**Minimum optical phonon frequency and density of crystals that contain niobium**

The values in this table are calculated minimum optical phonon frequency and density for 19 crystals that contain niobium, obtained with PET-MAD-S 1.6 as implemented in UPET 0.3.1.

```
crystal             min. optical phonon at Γ (cm⁻¹)  density (g/cm³)
NbAl2Ru3 (P-3m1)                              181.7             8.81
NbWSi4 (C2/m)                                 179.6             7.75
ZrNbCN (P4/mmm)                               170.8             7.38
NbMoCN (R3m)                                  165.6             8.24
LiNbO3 (R3m)                                  154.7             3.95
NbCu (P4/nmm)                                 128.8             8.55
TaNb2CN2 (P-6m2)                              127.5            10.15
Nb3CN2 (P-3m1)                                 98.2             7.91
Nb4CN2 (I-4m2)                                 98.1             7.97
ZrNbGe4 (F222)                                 88.7             7.68
Ti3Nb3Al2C4 (P3m1)                             76.8             5.59
HfNbGa6 (C2/m)                                 73.8             8.83
TaNb5 (P2/m)                                   64.5             9.80
TaNbWC3 (I4mm)                                 47.2            12.51
TaNbSb2O10 (Pm)                               -29.9             5.85
Hf2Nb3 (Fmmm)                                 -49.1            10.75
TaNbMo2Si4 (Pmmm)                            -118.7             7.99
NbNF (Cmmm)                                  -266.7             5.53
TaNb3N4 (Cmmm)                               -311.3             9.94
```

The density is highest for TaNbWC3 (12.51 g/cm³) and lowest for LiNbO3 (3.95 g/cm³). Sorting the crystals by density reveals no clear pattern in the minimum optical phonon frequency. Although their densities are close (7.91 g/cm³ for Nb3CN2, 7.99 g/cm³ for TaNbMo2Si4), the minimum optical phonon frequency of Nb3CN2 is 98.2 cm⁻¹ and that of TaNbMo2Si4 is -118.7 cm⁻¹. Phonon frequencies listed with a minus sign are imaginary. Their presence means the structure is not stable in this form.